Listed here are 10 point defects in crystals that contain aluminium with their distance to the site's neighbours, change in volume per atom and substitution energy. All values were calculated with PET-OMat-S in UPET.

```
crystal      crystal structure                                                                defect  mean distance to neighbours (Å)  change in volume (%)  substitution energy (eV)
AlIn2Sb2As                P3m1                                            Zn-doped, cell of 24 atoms                            2.602                 -2.22                     0.199
Al4C3                     R-3m                                            As-doped, cell of 63 atoms                            1.870                  1.00                     3.576
Al3CuPt                   P3m1    Pd-doped, +2% biaxial strain in the (0001) plane, cell of 45 atoms                            2.687                 -0.04                     0.581
ScAlO3                     R3c                                            In-doped, cell of 40 atoms                            2.152                  4.04                     4.418
Al5Cu3Ru2               P4/mmm                                            Zn-doped, cell of 40 atoms                            2.793                  0.25                     1.627
NaAlSi                  P4/nmm  Fe-doped, +0.75% biaxial strain in the (001) plane, cell of 24 atoms                            2.463                 -0.94                     0.511
Al7Sb3As2P2                R3m                                            Si-doped, cell of 42 atoms                            2.451                  0.20                     1.633
ScAl2GaN4                   Pm                                            Cd-doped, cell of 32 atoms                            2.218                  2.64                     3.202
AlInAsP                     Pm                                            Sn-doped, cell of 24 atoms                            2.703                  2.23                     1.787
ScAlMgO4                   R3m                                            Zn-doped, cell of 28 atoms                            2.018                  1.94                     5.377
```

Among these crystals, the largest distance to the site's neighbours belongs to Zn-doped Al5Cu3Ru2, at 2.793 Å, and the smallest to As-doped Al4C3, at 1.870 Å. On the whole, the substitution energy runs against the distance to the site's neighbours, with a larger distance to the site's neighbours usually accompanied by a lower substitution energy.

One case against the tendency: Zn-doped Al5Cu3Ru2, with a larger distance to the site's neighbours than Zn-doped AlIn2Sb2As (2.793 Å against 2.602 Å), has a substitution energy of 1.627 eV, which is higher than the 0.199 eV of Zn-doped AlIn2Sb2As. Sn-doped AlInAsP and Fe-doped NaAlSi also depart from the tendency. The distance to the site's neighbours of Sn-doped AlInAsP is larger (2.703 Å versus 2.463 Å), but its substitution energy of 1.787 eV is higher than the 0.511 eV of Fe-doped NaAlSi. The 3 crystals that contain scandium have a mean distance to the site's neighbours of 2.129 Å, while the others average 2.510 Å.

Only neutral defects are considered. The energies take the pure elements as the source and sink of exchanged atoms.